**Comparison of crystals that contain tungsten by minimum direct gaps**

Runs with rVV10 in Quantum ESPRESSO give the minimum direct gaps of 9 crystals that contain tungsten shown below. The geometries are those relaxed beforehand with PBE+D3(BJ). The mean atomic mass is not a calculated result. It follows from the formula.

| crystal | structure | minimum direct gap (eV) | mean atomic mass (u) |
|---|---|---|---|
| WMo3S8 | P-6m2 | 1.580 | 60.7 |
| WS2 | P6_3/mmc | 1.850 | 82.7 |
| WS3 | P4/ncc | 0.826 | 70.0 |
| W3MoSe7S | P3m1 | 1.133 | 102.7 |
| WS3 | P-42_1m | 1.034 | 70.0 |
| WSeS | P-6m2 | 0.992 | 98.3 |
| WMoTe2Se2 | Imm2 | 0.885 | 115.5 |
| W3MoSe8 | P-6m2 | 1.288 | 106.6 |
| W4SeS7 | Pm | 1.351 | 86.6 |

The minimum direct gap is largest for WS2, at 1.850 eV, and smallest for WS3 (P4/ncc), at 0.826 eV. Sorted by mean atomic mass, the crystals show no clear pattern in minimum direct gap.